# Change in volume per atom and distance to the site's neighbours across a set of iron-doped crystals

Listed below are change in volume per atom and distance to the site's neighbours of 12 iron-doped crystals. Every value was calculated with SevenNet-l3i5 using SevenNet.

| crystal | crystal structure | defect | change in volume (%) | mean distance to neighbours (Å) |
|---|---|---|---|---|
| OsMo3 | Pm-3n | Fe-doped, cell of 32 atoms | -0.74 | 2.75 |
| Co4Si3Ge | R3 | Fe-doped, cell of 32 atoms | 0.02 | 2.57 |
| Ni2Ge | P6_3/mmc | Fe-doped, cell of 36 atoms | -0.13 | 2.54 |
| Co | fcc | Fe-doped, cell of 27 atoms | 0.63 | 2.53 |
| Co3NiSi8 | Pmmm | Fe-doped, cell of 24 atoms | -0.20 | 2.32 |
| Cr2CdS4 | spinel | Fe-doped, cell of 28 atoms | -2.78 | 2.32 |
| CoCu2SnS4 | I-42m | Fe-doped, cell of 32 atoms | 0.41 | 2.30 |
| MgAl2O4 | Cmcm | Fe-doped, cell of 42 atoms | 0.46 | 2.19 |
| Ru3PbO8 | C2/m | Fe-doped, cell of 24 atoms | 0.08 | 2.04 |
| CaSiSnO5 | C2/c | Fe-doped, cell of 32 atoms | -1.72 | 2.03 |
| Al3InN4 | P-43m | Fe-doped, cell of 32 atoms | -1.49 | 2.01 |
| ZnCdO2 | P3m1 | Fe-doped, −0.75% biaxial strain in the (0001) plane, cell of 36 atoms | 0.16 | 1.93 |

Comparing the change in volume per atom with the distance to the site's neighbours row by row gives no clear pattern.